Electron affinity and band gap for films that contain antimony

The table lists the electron affinity and band gap of 19 films that contain antimony, calculated with PBE in SIESTA 5.4.2. Structure relaxation was done earlier, with PBEsol.

| crystal | crystal structure | film | electron affinity (eV) | band gap (eV) |
|---|---|---|---|---|
| Ga5SbAs4(010) | Cm | 8.1 Å | 3.801 | 0.982 |
| GaIn4Sb3As2(11-20) | R3m | 6.7 Å | 4.324 | 0.277 |
| Sb3N5(001) | Cmcm | 10.4 Å | 5.377 | 0.244 |
| Ga3SbAsP(11-20) | P3m1 | 4.1 Å | 3.522 | 1.549 |
| In3SbAsP(11-20) | P3m1 | 8.7 Å | 3.674 | 1.057 |
| Ga2SbP(11-20) | P3m1 | 4.1 Å | 3.609 | 1.556 |
| AlIn2Sb2As(11-20) | P3m1 | 8.8 Å | 3.733 | 0.931 |
| Al2SbP(11-20) | R3m | 4.1 Å | 3.503 | 1.876 |
| AlGa2Sb2P(11-20) | P3m1 | 4.2 Å | 3.525 | 1.515 |
| AlGa4SbAs4(010) | Cm | 4.1 Å | 3.466 | 1.600 |
| BiSb(11-20) | R3m | 8.9 Å | 4.051 | 0.167 |
| AlIn4Sb2P3(010) | R3m | 8.6 Å | 3.768 | 1.098 |
| AlGaSbAs(11-20) | – | 8 Å, Sb at the surface | 3.876 | 0.525 |
| GeSb2Te2Se2(0001) | R-3m | 13.0 Å | 3.594 | 0.492 |
| AlGa2SbP2(11-20) | – | 8 Å, Sb at the surface | 3.947 | 0.916 |
| Ca4Sb2Se(11-20) | P-6m2 | 5.0 Å | 1.532 | 1.058 |
| GaInSbP(11-20) | P3m1 | 8.4 Å | 3.695 | 1.013 |
| MnSbS2Br(010) | C2/m | 3.8 Å | 4.224 | 1.144 |
| In2SbP(11-20) | R3m | 6.6 Å | 4.376 | 0.327 |

The largest electron affinity in the table belongs to Sb3N5(001) (5.377 eV), the smallest to Ca4Sb2Se(11-20) (1.532 eV). There is a general tendency for the band gap to be smaller in crystals where the electron affinity is larger. The tendency does not hold for MnSbS2Br(010) and GeSb2Te2Se2(0001). With an electron affinity of 4.224 eV against 3.594 eV, MnSbS2Br(010) still has a band gap of 1.144 eV, which is larger than the 0.492 eV of GeSb2Te2Se2(0001).